**Computed maximum zone-centre phonon frequency without LO shift and minimum optical phonon frequency, crystals that contain mercury**

Below are maximum zone-centre phonon frequency without LO shift and minimum optical phonon frequency of 9 crystals that contain mercury. All values come from Stillinger-Weber calculations run in LAMMPS 22 Jul 2025.

| crystal | structure | max. phonon at Γ, no LO shift (cm⁻¹) | min. optical phonon at Γ (cm⁻¹) |
|---|---|---|---|
| HgTe | P6_3mc | 170.8 | 26.09 |
| CdHg2Te2S | P3m1 | 320.3 | 35.33 |
| Cd7HgTe8 | Cm | 202.0 | 49.07 |
| Zn2HgTe3 | Imm2 | 270.6 | 54.13 |
| Hg4Te3Se | I-42m | 199.8 | 54.61 |
| ZnCdHgSe3 | Imm2 | 307.3 | 60.18 |
| ZnCd2HgSe4 | Pm | 304.0 | 61.99 |
| Cd5HgSe3S3 | Cm | 361.9 | 63.83 |
| ZnCdHgS3 | Cm | 437.5 | 80.55 |

Where the maximum zone-centre phonon frequency without LO shift is higher, the minimum optical phonon frequency is higher in most cases. Not every pair follows this. For CdHg2Te2S the maximum zone-centre phonon frequency without LO shift is 320.3 cm⁻¹, for Hg4Te3Se it is 199.8 cm⁻¹, yet the minimum optical phonon frequency of CdHg2Te2S, at 35.33 cm⁻¹, is lower than the 54.61 cm⁻¹ of Hg4Te3Se. Mean minimum optical phonon frequency: 43.85 cm⁻¹ for the 5 crystals that contain tellurium, 66.64 cm⁻¹ for the rest. The minimum optical phonon frequency ranges from 26.09 cm⁻¹ for HgTe to 80.55 cm⁻¹ for ZnCdHgS3.